Computed Debye temperature, Young's modulus and longitudinal speed of sound of selected crystals that contain tin

Using GFN1-xTB as implemented in tblite, the Debye temperature, Young's modulus and longitudinal speed of sound of 7 crystals that contain tin were calculated. The results are shown below.

| crystal | elastic Debye temperature (K) | Young's modulus (GPa) | longitudinal speed of sound (km/s) |
|---|---|---|---|
| Si3Ge4Sn3 (Cm) | 275.1 | 74 | 4.74 |
| Si6SnPb (P-42m) | 301.7 | 76 | 5.21 |
| Si7Sn (P-43m) | 434.9 | 103 | 6.95 |
| Si2Ge7Sn (Imm2) | 311.0 | 89 | 5.03 |
| SiGe9Sn2 (Cm) | 278.9 | 80 | 4.66 |
| SiSn5 (P-3m1) | 180.0 | 43 | 3.82 |
| Si7GeSn2 (Imm2) | 359.2 | 89 | 5.92 |

Among these crystals, Si7Sn has the highest Young's modulus, at 103 GPa, and SiSn5 the lowest, at 43 GPa. Crystals with a higher Young's modulus mostly also have a higher Debye temperature. SiGe9Sn2 goes against this trend. Its Young's modulus is higher than that of Si6SnPb, 80 GPa against 76 GPa. Yet its Debye temperature is lower, 278.9 K against 301.7 K.